The table below lists ionisation energy, surface energy, band gap and electron affinity for 7 films with (001) faces. All values were calculated at the PBE+D3 level with CP2K 2026.2.

```
crystal,crystal structure,film,ionisation energy (eV),surface energy (J/m²),band gap (eV),electron affinity (eV)
AlNO4(001),P2_1,7.9 Å,8.28,-1.1,1.6,6.63
SnO2(001),rutile,6.4 Å,6.95,1.8,0.7,6.25
GeO2(001),P4_12_12,9.0 Å,7.93,1.5,2.0,5.90
TeO2(001),P4_32_12,5.6 Å,6.30,1.0,0.8,5.48
CaSe(001),rock salt,8.8 Å,4.88,0.6,2.4,2.44
KF(001),rock salt,10.8 Å,5.90,0.3,5.3,0.63
SrCO3(001),Pnma,12.7 Å,4.40,0.8,3.8,0.59
```

The ionisation energy ranges from 4.40 eV for SrCO3(001) to 8.28 eV for AlNO4(001). In general, the electron affinity is larger where the ionisation energy is higher. The relation is a tendency, not a rule. The tendency does not hold for GeO2(001) compared with SnO2(001). With a higher ionisation energy (7.93 eV, against 6.95 eV for SnO2(001)), GeO2(001) has a smaller electron affinity, 5.90 eV against 6.25 eV.